## Films that contain phosphorus: band gap, ionisation energy and electron affinity

The table holds calculated band gap, ionisation energy and electron affinity for 14 films that contain phosphorus. All runs used r2SCAN in GPAW. The geometries come from an earlier relaxation with PBE.

```
crystal	crystal structure	film	band gap (eV)	ionisation energy (eV)	electron affinity (eV)
Li3P(11-20)	P6_3/mmc	4.2 Å	1.080	3.19	2.106
Li4CdP2(11-20)	R-3m	4.4 Å	1.602	3.92	2.318
CaCuP(11-20)	P6_3/mmc	6.1 Å	0.752	4.25	3.495
Li2Zn2AsP(11-20)	R3m	6.2 Å	1.022	4.40	3.380
In2B2SbP3(11-20)	–	7 Å, Sb at the surface	0.556	4.81	4.258
B2PN(11-20)	R3m	8.7 Å	0.558	5.01	4.450
GaInAsP(11-20)	R3m	6.2 Å	0.709	5.35	4.644
B5P3N2(010)	Imm2	14.8 Å	0.186	5.38	5.190
InP(110)	–	8 Å, P at the surface	1.520	5.46	3.943
GaP(10-10)	wurtzite	10.1 Å	1.763	5.53	3.765
Al3GaAs3P(010)	Cm	6.0 Å	0.634	5.62	4.991
Al5As2P3(100)	Imm2	5.9 Å	0.579	5.67	5.088
GaAlP2(010)	Pmc2_1	13.4 Å	1.695	5.76	4.062
ScPO4(110)	I4_1/amd	9.4 Å	4.602	8.21	3.611
```

As a rule, the band gap is smaller where the electron affinity is larger, with some exceptions. I note an exception in GaP(10-10) and Li3P(11-20). The electron affinity is 3.765 eV for GaP(10-10) and 2.106 eV for Li3P(11-20), and the band gap is 1.763 eV and 1.080 eV, so the band gap of GaP(10-10) is larger.